# Films with (11-20) faces: ionisation energy, band gap and electron affinity

The table below lists the ionisation energy, band gap and electron affinity of 18 films with (11-20) faces, all calculated with HSE06 in VASP 6.6.1. A relaxation with PBEsol preceded these calculations and provided the crystal structures.

| crystal | crystal structure | film | ionisation energy (eV) | band gap (eV) | electron affinity (eV) |
|---|---|---|---|---|---|
| NaInSe2(11-20) | R-3m | 7.9 Å | 6.1 | 2.8 | 3.283 |
| CdHgSeS(11-20) | R3m | 4.2 Å | 6.1 | 2.5 | 3.683 |
| GaBP2(11-20) | P3m1 | 7.0 Å | 5.6 | 1.6 | 3.930 |
| GaAs(11-20) | wurtzite | 8.0 Å | 5.6 | 2.1 | 3.515 |
| ZnBeS2(11-20) | R3m | 9.0 Å | 6.9 | 3.7 | 3.167 |
| ZnCdTe2(11-20) | P3m1 | 4.4 Å | 6.1 | 3.3 | 2.801 |
| BN(11-20) | wurtzite | 5.1 Å | 7.5 | 5.4 | 2.082 |
| BaHfN2(11-20) | R3m | 3.6 Å | 3.7 | 1.9 | 1.800 |
| HgTe(11-20) | wurtzite | 4.6 Å | 5.6 | 2.3 | 3.276 |
| GaTlAsP(11-20) | R3m | 4.1 Å | 5.5 | 1.9 | 3.670 |
| Cd2AsCl(11-20) | R3m | 8.8 Å | 5.6 | 1.6 | 3.998 |
| MgCdTe2(11-20) | R3m | 9.2 Å | 6.1 | 2.7 | 3.339 |
| InN(11-20) | wurtzite | 3.5 Å | 6.1 | 2.0 | 4.095 |
| Al2AsP(11-20) | R3m | 7.9 Å | 6.0 | 1.9 | 4.106 |
| NaS(11-20) | P6_3/mmc | 8.9 Å | 4.6 | 2.6 | 2.036 |
| SiGe3(11-20) | P3m1 | 11.8 Å, H-capped | 4.8 | 1.5 | 3.246 |
| CdZnS2(11-20) | R3m | 7.9 Å | 6.7 | 3.1 | 3.553 |
| Al2TeC(11-20) | R3m | 7.3 Å | 5.1 | 1.5 | 3.620 |

Splitting the table helps: the 3 crystals that contain zinc average 3.4 eV in band gap, while the others average 2.3 eV. As a rule, the band gap and the ionisation energy rise together here, although the rule need not hold for every pair. Not every pair follows this. Although NaS(11-20) has a larger band gap than Al2AsP(11-20) (2.6 eV against 1.9 eV), its ionisation energy is lower (4.6 eV against 6.0 eV).